# On the defect formation energy and maximum shift of a host atom of point defects in crystals that contain copper

In this section we turn to 8 point defects in crystals that contain copper, whose defect formation energy and maximum shift of a host atom were calculated with SevenNet-0 using SevenNet and are set out in the table below.

| crystal | crystal structure | defect | defect formation energy (eV) | max. shift of a host atom (Å) |
|---|---|---|---|---|
| CuS | P6_3/mmc | Cu vacancy (3-fold site), cell of 35 atoms | 0.340 | 0.06 |
| CuPt | R-3m | Pt-on-Cu antisite, cell of 32 atoms | 0.037 | 0.06 |
| NiCu | R-3m | H interstitial, cell of 33 atoms | −0.026 | 0.07 |
| AlInCu2O4 | R-3m | In vacancy, cell of 31 atoms | 4.836 | 0.23 |
| CuPt3 | Cu3Au type | Cu-on-Pt antisite, cell of 32 atoms | 0.273 | 0.05 |
| CuAgAs2S2 | Pmn2_1 | Ag vacancy, cell of 23 atoms | 0.441 | 0.26 |
| Cu | fcc | O interstitial, cell of 28 atoms | 0.279 | 0.15 |
| Al2CuAgO4 | P-6m2 | O interstitial, cell of 33 atoms | 0.683 | 0.19 |

Of the crystals listed, the Ag vacancy in CuAgAs2S2 has the largest maximum shift of a host atom, 0.26 Å, and the Cu-on-Pt antisite in CuPt3 the smallest, at 0.05 Å. Comparing the maximum shift of a host atom with the defect formation energy, one finds that the two mostly rise together, a larger maximum shift of a host atom going with a higher defect formation energy in most of the table. Compare the H interstitial in NiCu and the Cu-on-Pt antisite in CuPt3. Although the maximum shift of a host atom of the H interstitial in NiCu is larger (0.07 Å against 0.05 Å), its defect formation energy (−0.026 eV) is lower than the 0.273 eV of the Cu-on-Pt antisite in CuPt3. Throughout, the defects carry no charge, and their energies are referred to the pure elements as the source and sink of atoms.